This table gives calculated values of the maximum shift of a host atom and outward shift of the neighbours for 14 point defects in crystals that contain zinc. All calculations were carried out with Stillinger-Weber in LAMMPS.

```
crystal      crystal structure                                                defect  max. shift of a host atom (Å)  mean outward shift of neighbours (Å)
Zn5Te2S3                    C2            Zn vacancy (site 3 of 3), cell of 39 atoms                           0.29                                  -0.1
ZnCd3Se4                 P-43m                   Zn-on-Cd antisite, cell of 32 atoms                           0.11                                  -0.1
ZnCd2Hg2S5                  Cm            Cd vacancy (site 1 of 2), cell of 49 atoms                           0.49                                  -0.3
Zn2Cd4Se5S                P3m1            Cd vacancy (site 3 of 4), cell of 35 atoms                           0.45                                  -0.3
Zn6TeSeS4                 P3m1             S vacancy (site 1 of 4), cell of 35 atoms                           0.11                                   0.1
ZnS                     P6_3mc            Zn vacancy (site 1 of 3), cell of 35 atoms                           0.34                                  -0.3
Zn4Hg2SeS5                 R3m   Hg vacancy (next to 3 S and 1 Se), cell of 35 atoms                           0.45                                  -0.3
Zn2SeS                     R3m                    S-on-Se antisite, cell of 28 atoms                           0.07                                  -0.1
Zn4CdTe4Se                 R3m     Cd-on-Te antisite (site 4 of 4), cell of 30 atoms                           0.06                                   0.0
Zn5Te3Se2                  R3m            Zn vacancy (site 1 of 5), cell of 29 atoms                           0.14                                   0.1
ZnHgSeS                   P3m1   Hg vacancy (next to 3 S and 1 Se), cell of 31 atoms                           0.48                                  -0.4
Zn5HgTe6                  P3m1     Zn-on-Te antisite (site 3 of 6), cell of 36 atoms                           0.09                                  -0.1
Zn2Cd2Te3Se               Pmm2                   Te-on-Se antisite, cell of 32 atoms                           0.15                                   0.1
Zn3Hg3TeSe5               P3m1  Hg vacancy (next to 1 Se and 3 Te), cell of 35 atoms                           0.41                                  -0.3
```

As the maximum shift of a host atom becomes larger, the outward shift of the neighbours mostly becomes smaller, with some exceptions. Compare the Te-on-Se antisite in Zn2Cd2Te3Se with the S-on-Se antisite in Zn2SeS: the Te-on-Se antisite in Zn2Cd2Te3Se has the larger maximum shift of a host atom (0.15 Å against 0.07 Å) but the larger outward shift of the neighbours (0.1 Å against -0.1 Å). Comparing the Zn vacancy in Zn5Te3Se2 with the Zn-on-Te antisite in Zn5HgTe6 gives another counter-example: the maximum shift of a host atom of the Zn vacancy in Zn5Te3Se2 is 0.14 Å and that of the Zn-on-Te antisite in Zn5HgTe6 is 0.09 Å, so the Zn vacancy in Zn5Te3Se2 has the larger maximum shift of a host atom, but its outward shift of the neighbours is larger, at 0.1 Å against -0.1 Å. The largest maximum shift of a host atom here is that of the Cd vacancy in ZnCd2Hg2S5, 0.49 Å, and the smallest is found for the Cd-on-Te antisite in Zn4CdTe4Se, 0.06 Å. The mean maximum shift of a host atom is 0.38 Å among the 5 crystals that contain mercury and 0.19 Å among the remainder.